Below you will find 13 films with (11-20) faces. Their electron affinity, ionisation energy and band gap were calculated with HSE06@PBE, and GPAW 26.7.0 was the program used. Before these calculations, the crystal structures had been relaxed with PBEsol.

| crystal | crystal structure | film | electron affinity (eV) | ionisation energy (eV) | band gap (eV) |
|---|---|---|---|---|---|
| KBiS2(11-20) | – | 10 Å, K at the surface | 2.95 | 4.79 | 1.837 |
| SiSn(11-20) | P3m1 | 6.4 Å, H-capped | 3.03 | 5.06 | 2.036 |
| AlAs(11-20) | wurtzite | 6.0 Å | 4.23 | 5.85 | 1.625 |
| Zn3Te2Se(11-20) | P3m1 | 8.4 Å | 3.24 | 5.86 | 2.613 |
| ZnTe(11-20) | wurtzite | 6.4 Å | 3.25 | 5.94 | 2.686 |
| MgZnTe2(11-20) | R3m | 8.8 Å | 3.09 | 6.00 | 2.905 |
| BaZrS3(11-20) | P3m1 | 6.7 Å | 3.13 | 6.01 | 2.883 |
| CdHgS2(11-20) | R3m | 6.2 Å | 4.14 | 6.30 | 2.156 |
| MgCd2S3(11-20) | P3m1 | 6.1 Å | 3.52 | 6.67 | 3.147 |
| LiAlS2(11-20) | P3m1 | 9.4 Å | 3.33 | 6.72 | 3.381 |
| GaInS3(11-20) | R3c | 6.4 Å | 4.82 | 6.86 | 2.040 |
| NaLiCl2(11-20) | R-3m | 11.3 Å | 1.44 | 7.46 | 6.026 |
| CsBiF6(11-20) | R-3 | 12.0 Å | 6.08 | 11.45 | 5.371 |

The largest band gap belongs to NaLiCl2(11-20), at 6.026 eV. At the other end sits AlAs(11-20), whose band gap of 1.625 eV is the smallest in the table. Next, compare band gap and ionisation energy. In this table, a larger band gap usually goes along with a higher ionisation energy. Exceptions do occur, such as MgZnTe2(11-20) compared with GaInS3(11-20). With 2.905 eV against 2.040 eV, MgZnTe2(11-20) has the larger band gap, but its ionisation energy (6.00 eV) is lower than that of GaInS3(11-20) (6.86 eV).